# Computed outward shift of the neighbours and maximum shift of a host atom of barium vacancies

We calculated outward shift of the neighbours and maximum shift of a host atom for 6 barium vacancies. The method was LDA. The program was VASP 6.6.1. The results are listed below.

\begin{tabular}{lrrrr}
\hline
crystal & crystal structure & defect & mean outward shift of neighbours (Å) & max. shift of a host atom (Å) \\
\hline
Ba2Sr2RuMoO8 & Amm2 & Ba vacancy (site 1 of 2), cell of 27 atoms & 0.044 & 0.15 \\
BaCuP & P6\_3/mmc & Ba vacancy, cell of 23 atoms & -0.016 & 0.06 \\
BaAl4 & I4/mmm & Ba vacancy, +1.5\% biaxial strain in the (001) plane, cell of 24 atoms & -0.023 & 0.04 \\
Ba2TiSnO6 & Fm-3m & Ba vacancy, cell of 29 atoms & 0.049 & 0.08 \\
Ba2CaWO6 & I4/m & Ba vacancy, cell of 29 atoms & 0.087 & 0.29 \\
Ba2CaOsO6 & Fm-3m & Ba vacancy, cell of 29 atoms & 0.072 & 0.11 \\
\hline
\end{tabular}

The maximum shifts of a host atom mostly follow the outward shifts of the neighbours. A crystal with a larger outward shift of the neighbours usually has a larger maximum shift of a host atom. Compare the Ba vacancy in Ba2TiSnO6 with the Ba vacancy in Ba2Sr2RuMoO8. The outward shift of the neighbours of the Ba vacancy in Ba2TiSnO6, 0.049 Å, is larger than the 0.044 Å of the Ba vacancy in Ba2Sr2RuMoO8. The maximum shift of a host atom of the Ba vacancy in Ba2TiSnO6, 0.08 Å, is smaller than the 0.15 Å of the Ba vacancy in Ba2Sr2RuMoO8. This goes against the tendency.